Point defects in crystals that contain scandium and their change in volume per atom, maximum gap near the Fermi level and distance to the site's neighbours

This table lists change in volume per atom, maximum gap near the Fermi level and distance to the site's neighbours for 8 point defects in crystals that contain scandium, all calculated with PBEsol in VASP 6.6.1.

\begin{tabular}{lrrrrr}
\hline
crystal & crystal structure & defect & change in volume (\%) & max. gap near the Fermi level (eV) & mean distance to neighbours (Å) \\
\hline
Sr3Sc2O6 & I4/mmm & Ba-doped, cell of 33 atoms & 1.6 & 2.37 & 2.6922 \\
Sc4In3N7 & C2/m & Se-doped, cell of 28 atoms & 5.3 & 1.26 & 2.5405 \\
Sc2O3 & P-3m1 & F-doped, cell of 30 atoms & 0.7 & 3.61 & 2.2123 \\
ScTaO4 & Pc & 12.5\% N & 0.9 & 1.60 & 2.1978 \\
YScAl2N4 & P2/m & Ti-doped, cell of 32 atoms & -1.3 & 0.37 & 2.1644 \\
ScZnInO4 & R3m & Sn-doped, cell of 28 atoms & 0.9 & 1.48 & 2.1623 \\
YSc3O6 & R3 & Ti-doped, cell of 40 atoms & -0.8 & 3.61 & 2.0549 \\
Sc3Al2GaN6 & Cm & 16.7\% O & -2.3 & 1.82 & 2.0082 \\
\hline
\end{tabular}

There's a general trend here: the larger the change in volume per atom, the larger the distance to the site's neighbours, more or less. Sn-doped ScZnInO4 and F-doped Sc2O3 don't follow the trend. The change in volume per atom of Sn-doped ScZnInO4 is 0.9 %, that of F-doped Sc2O3 0.7 %, yet Sn-doped ScZnInO4 has the smaller distance to the site's neighbours: 2.1623 Å against 2.2123 Å. The range of distance to the site's neighbours runs from 2.0082 Å for Sc3Al2GaN6 with 16.7% O up to 2.6922 Å for Ba-doped Sr3Sc2O6.